Each row of the table below is one of 8 crystals of two elements. The columns give the volume per atom, Fermi velocity and density of states near the Fermi level, which we calculated with HSEsol+SOC in the unnamed code.

| crystal | structure | volume per atom (Å³) | mean Fermi velocity (×10⁵ m/s) | DOS within 0.2 eV of the Fermi level (states/eV per atom) |
|---|---|---|---|---|
| GaSb | rock salt | 22.94 | 13.1 | 0.4 |
| GaAs | rock salt | 18.36 | 10.3 | 0.4 |
| AsTe2 | CdI2 type | 26.73 | 9.6 | 0.6 |
| GaP | rock salt | 16.32 | 8.9 | 0.4 |
| NbB | Cmcm | 11.11 | 6.7 | 0.2 |
| HfB | Cmcm | 12.68 | 6.5 | 0.3 |
| NiTe2 | CdI2 type | 21.99 | 6.4 | 0.4 |
| TiB | Cmcm | 10.27 | 5.7 | 0.3 |

Looking down the volume per atom column, we found the largest value for AsTe2 (26.73 Å³) and the smallest for TiB (10.27 Å³). When we sorted the crystals by volume per atom, the density of states near the Fermi level mostly rose along with it: where the volume per atom was larger, the density of states near the Fermi level was usually higher too. The trend breaks for NbB and TiB. Although the volume per atom of NbB is larger (11.11 Å³, compared with 10.27 Å³ for TiB), the density of states near the Fermi level of NbB is lower (0.2 states/eV per atom, compared with 0.3 states/eV per atom). We split the table into two groups. The 3 crystals that contain boron had a mean volume per atom of 11.35 Å³, and the rest had a mean of 21.27 Å³.